# Crystals that contain gallium compared by density and mean nearest-neighbour distance

We use UPET to calculate, with PET-OMat-S, the density and mean nearest-neighbour distance of 19 crystals that contain gallium. The table collects the results. Unlike the other columns, the mean atomic mass is not a calculated result but follows from the formula. Whether all of these crystals can be made remains open, since calculations of this kind do not settle it. Some exist only on paper.

| crystal | mean atomic mass (u) | density (g/cm³) | mean nearest-neighbour distance (Å) |
|---|---|---|---|
| GaIn4Sb5 (Imm2) | 114 | 5.371 | 2.80 |
| Ga2In4Sb5P (P3m1) | 103 | 5.246 | 2.71 |
| AlGaIrRu (P4mm) | 97 | 11.741 | 2.60 |
| Li2GaInI6 (Fm-3m) | 96 | 3.785 | 3.21 |
| AlGa3Sb4 (Cc) | 90 | 4.988 | 2.69 |
| La2Ga8Co (P4/mmm) | 81 | 6.676 | 2.85 |
| GaTlFe2Co4 (R-3m) | 78 | 10.101 | 2.44 |
| Ga4Te3S3 (Immm) | 76 | 5.522 | 2.70 |
| Ga2TeS (Fmmm) | 75 | 4.786 | 2.64 |
| Ga2SbP (P3m1) | 73 | 4.783 | 2.47 |
| BaGaNi2Si (I4mm) | 71 | 5.834 | 2.53 |
| AlGa4As5 (Imm2) | 68 | 4.755 | 2.49 |
| Ga3As2P (Pmm2) | 65 | 4.736 | 2.43 |
| GaInP2 (Cm) | 62 | 4.350 | 2.43 |
| GaIn3N4 (Pc) | 59 | 6.546 | 2.07 |
| AlGa2As2P (Cm) | 58 | 4.232 | 2.42 |
| AlGaIn2N4 (P-42m) | 48 | 5.896 | 2.00 |
| Al2Ga3P5 (Cm) | 42 | 3.326 | 2.38 |
| VGaC2 (R3m) | 36 | 4.899 | 1.92 |

On the whole, the crystals with the higher mean atomic mass also have the larger mean nearest-neighbour distance. AlGaIrRu and La2Ga8Co break the tendency. The mean atomic mass is higher for AlGaIrRu (97 u, against 81 u), while the mean nearest-neighbour distance is smaller for AlGaIrRu (2.60 Å, against 2.85 Å). Another exception appears when we compare GaTlFe2Co4 with BaGaNi2Si. Although GaTlFe2Co4 shows the higher mean atomic mass (78 u against 71 u for BaGaNi2Si), its mean nearest-neighbour distance is smaller, with 2.44 Å against 2.53 Å. Compare AlGaIrRu and Li2GaInI6. Their mean atomic mass nearly matches (97 u, 96 u), while the mean nearest-neighbour distance clearly differs (2.60 Å, 3.21 Å).